Below you'll find band gap, electron affinity and surface energy for 8 films that contain oxygen. These are calculated values (PBE+D3, run in CP2K).

```
crystal        crystal structure    film  band gap (eV)  electron affinity (eV)  surface energy (J/m²)
GeO2(001)               P4_12_12   5.4 Å           2.09                    5.86                  1.513
SnO2(100)                 rutile   9.5 Å           1.15                    7.01                  1.337
Cd2As2O7(110)               C2/m  11.1 Å           1.80                    5.43                  0.565
LaCuSeO(100)              P4/nmm   6.1 Å           1.00                    2.28                  1.026
Al2O3(100)                  C2/m  17.4 Å           4.38                    2.44                  0.932
AlNO4(100)                  P2_1  11.6 Å           1.87                    5.72                 -0.425
Bi2SO2(100)               I4/mmm   3.8 Å           1.56                    3.55                  0.565
SiGeO4(010)                   Pc   5.1 Å           4.08                    4.18                  0.829
```

In this set, knowing the electron affinity doesn't tell you much about the surface energy. The surface energy ranges from -0.425 J/m² for AlNO4(100) up to 1.513 J/m² for GeO2(001).